Crystals with the cubic perovskite structure: lattice parameter a, elastic constant C11 and transverse speed of sound

Values: lattice parameter a, elastic constant C11 and transverse speed of sound of 17 crystals with the cubic perovskite structure, obtained from SevenNet-0 calculations run in SevenNet.

| crystal | a (Å) | C11 (GPa) | transverse speed of sound (km/s) |
|---|---|---|---|
| CsCdI3 | 6.0409 | 34.7 | 1.34 |
| BaCuF3 | 4.2582 | 99.4 | 1.58 |
| RbHgF3 | 4.6324 | 76.4 | 1.59 |
| CsBaH3 | 5.1039 | 25.7 | 1.69 |
| CsCdCl3 | 5.3414 | 51.3 | 1.78 |
| CsGaCl3 | 5.2198 | 44.2 | 1.95 |
| KPdF3 | 4.3129 | 99.9 | 2.03 |
| CsSrH3 | 4.9105 | 49.0 | 2.09 |
| KCdF3 | 4.4748 | 102.3 | 2.27 |
| InFeO3 | 3.8474 | 158.5 | 2.45 |
| LuCuO3 | 3.7440 | 354.1 | 3.05 |
| CaNbO3 | 4.0480 | 339.4 | 3.53 |
| SrHfO3 | 4.1412 | 337.0 | 3.62 |
| BaZrO3 | 4.2546 | 283.7 | 3.82 |
| SrZrO3 | 4.1976 | 313.9 | 4.11 |
| SrTiO3 | 3.9440 | 302.2 | 4.46 |
| CaGeO3 | 3.7899 | 298.2 | 4.74 |

Crystals with a higher elastic constant C11 mostly have a higher transverse speed of sound as well. The trend fails for LuCuO3 against CaGeO3. With the higher elastic constant C11 (354.1 GPa against 298.2 GPa), LuCuO3 has the lower transverse speed of sound (3.05 km/s against 4.74 km/s). Mean transverse speed of sound: 3.72 km/s for the 8 crystals that contain oxygen, 1.81 km/s for the rest. CaGeO3 has the highest transverse speed of sound in the table, 4.74 km/s, and CsCdI3 the lowest, 1.34 km/s. Going down the group, the transverse speed of sound falls throughout: SrTiO3 4.46 km/s, SrZrO3 4.11 km/s, SrHfO3 3.62 km/s.